Unnamed-code calculations with r2SCAN provided the band gap and width of the top valence band of the 7 crystals of space group P-3m1 in the table.

<table>
<tr><th>crystal</th><th>band gap (eV)</th><th>top valence band width (eV)</th></tr>
<tr><td>ScAgSe2</td><td>0.98</td><td>1.8</td></tr>
<tr><td>BaMg2FeH8</td><td>1.93</td><td>0.5</td></tr>
<tr><td>Ga2S3</td><td>0.71</td><td>1.0</td></tr>
<tr><td>K2TiF6</td><td>5.48</td><td>0.2</td></tr>
<tr><td>RbScS2O8</td><td>4.75</td><td>0.3</td></tr>
<tr><td>La2O3</td><td>4.23</td><td>0.4</td></tr>
<tr><td>Ba3As2</td><td>0.59</td><td>0.8</td></tr>
</table>

In general, the width of the top valence band is smaller where the band gap is larger. Contrary to this tendency, the width of the top valence band of ScAgSe2 (1.8 eV) is larger than that of Ba3As2 (0.8 eV), even though the band gap of ScAgSe2 (0.98 eV) is larger than that of Ba3As2 (0.59 eV).